Calculated minimum direct gap and Poisson's ratio for crystals of space group Pm-3m

This table holds minimum direct gap and Poisson's ratio of 13 crystals of space group Pm-3m, each computed with PBE using VASP 6.6.1.

```
crystal,minimum direct gap (eV),Poisson's ratio
Sc3AlN4,0.42,0.192
Mg3ZnO4,3.18,0.228
Ba3CaH8,0.61,0.235
Ba4Se3O,1.39,0.252
Ba4Se3S,2.06,0.254
Mg3CdO4,2.85,0.255
Pb4Se3S,0.32,0.261
CsK3Cl4,4.60,0.275
MgZn3O4,2.21,0.302
Sr3PbF8,5.73,0.307
Sr3CdF8,4.84,0.332
Ba3CaCl8,4.75,0.361
Ba3CaBr8,3.89,0.383
```

The Poisson's ratio spans 0.192 (Sc3AlN4) to 0.383 (Ba3CaBr8). Crystals with a larger minimum direct gap mostly have a higher Poisson's ratio. The comparison between Mg3ZnO4 and Pb4Se3S breaks the pattern. The minimum direct gap is 3.18 eV for Mg3ZnO4 and 0.32 eV for Pb4Se3S, but the Poisson's ratio of Mg3ZnO4, 0.228, is lower than the 0.261 found for Pb4Se3S. The mean Poisson's ratio is 0.326 among the 3 crystals that contain calcium and 0.266 among the rest.